For 8 films with (110) faces, the work function and density of states near the Fermi level were obtained from revPBE calculations carried out in SIESTA 5.4.2, and the results are compiled below. Prior to these calculations, all structures were relaxed with PBE.

```
crystal         crystal structure                     film  work function (eV)  DOS within 0.2 eV of the Fermi level (states/eV per atom)
HfTi2CN2(110)              I4/mmm                    6.6 Å               2.706                                                      0.288
Ba2CaOsO6(110)              Fm-3m                   11.9 Å               3.110                                                      0.299
ZnCu4(110)                   I4/m                    4.1 Å               3.801                                                      0.309
NiSi2(110)               fluorite                    9.6 Å               4.559                                                      0.330
LaB5P(110)                   P4mm                    5.9 Å               3.866                                                      0.352
TaIrSi2(110)               Pmn2_1                   10.0 Å               4.536                                                      0.460
Al2NiRh(110)               P4/mmm                    8.4 Å               4.527                                                      0.475
AlGa2Co3(110)                   –  12 Å, Al at the surface               4.611                                                      0.611
```

A larger work function is generally accompanied by a higher density of states near the Fermi level, although the trend is not strict. One counterexample is found in NiSi2(110), whose work function is larger than that of Al2NiRh(110) (4.559 eV against 4.527 eV) while its density of states near the Fermi level is lower (0.330 states/eV per atom against 0.475 states/eV per atom). Similar work functions are obtained for NiSi2(110) and TaIrSi2(110) (4.559 eV against 4.536 eV), whereas their densities of states near the Fermi level are clearly distinct (0.330 states/eV per atom against 0.460 states/eV per atom).